Here are the substitution energy, change in volume per atom and distance to the site's neighbours I calculated for 7 lithium-doped crystals, using PET-MAD-S 1.6 as implemented in UPET.

| crystal | crystal structure | defect | substitution energy (eV) | change in volume (%) | mean distance to neighbours (Å) |
|---|---|---|---|---|---|
| HfBe2 | P6/mmm | Li-doped, cell of 36 atoms | 1.559 | 1.128 | 2.271 |
| Ge | P6_3/mmc | Li-doped, cell of 32 atoms | 1.292 | -0.279 | 2.386 |
| Cu3Se2 | P-42_1m | Li-doped, cell of 30 atoms | -1.513 | 0.297 | 2.568 |
| Hg2TeS | R3m | Li-doped, cell of 28 atoms | -1.791 | -1.588 | 2.643 |
| AuPd | P4/mmm | Li-doped, cell of 32 atoms | -1.459 | -0.382 | 2.823 |
| Ge3TeSeS | Cm | Li-doped, −1.5% biaxial strain in the (11-20) plane, cell of 24 atoms | -2.233 | -0.529 | 2.868 |
| LaAu | Cmcm | Li-doped, −0.5% biaxial strain in the (001) plane, cell of 24 atoms | 1.689 | 0.103 | 3.166 |

The largest change in volume per atom belongs to Li-doped HfBe2 and the smallest change in volume per atom belongs to Li-doped Hg2TeS, with values of 1.128 % and -1.588 %. The substitution energy and the change in volume per atom broadly go together here, so that a higher substitution energy usually comes with a larger change in volume per atom. An example that does not follow the pattern is Li-doped Ge, whose substitution energy of 1.292 eV exceeds the -1.513 eV of Li-doped Cu3Se2, while the change in volume per atom of Li-doped Ge (-0.279 %) is smaller than that of Li-doped Cu3Se2 (0.297 %).